Calculated values of the minimum direct gap and effective electron mass for 10 crystals that contain niobium are summarized below. The calculations used PBE as implemented in VASP 6.6.1. The crystal structures had been relaxed with PBEsol before these calculations.

| crystal | structure | minimum direct gap (eV) | electron mass (mₑ) |
|---|---|---|---|
| NbAsO4 | Pna2_1 | 3.0 | 2.891 |
| NbAlO4 | P2_1 | 2.7 | 2.588 |
| YNbO4 | P2/c | 3.7 | 1.976 |
| LuNbO4 | P2_1 | 2.9 | 1.777 |
| Sr2NbSbO6 | Amm2 | 2.6 | 1.750 |
| NbInO4 | Cmmm | 2.1 | 0.635 |
| LiNbS3 | C2/m | 0.6 | 0.524 |
| Nb2Pd3Se8 | Pbam | 0.6 | 0.498 |
| Mg2ScNbO6 | Pmm2 | 2.8 | 0.491 |
| NbGe2SbO6 | Amm2 | 1.8 | 0.451 |

In general, the minimum direct gap is larger where the effective electron mass is larger, with some exceptions. NbInO4 runs against this trend. Its effective electron mass is larger than that of Mg2ScNbO6 (0.635 mₑ against 0.491 mₑ), yet its minimum direct gap is smaller (2.1 eV against 2.8 eV). One more departure from the trend concerns NbAlO4 and LuNbO4, where the crystal with the larger effective electron mass, NbAlO4 at 2.588 mₑ against 1.777 mₑ, does not have the expected minimum direct gap: its value of 2.7 eV is smaller than the 2.9 eV found for LuNbO4.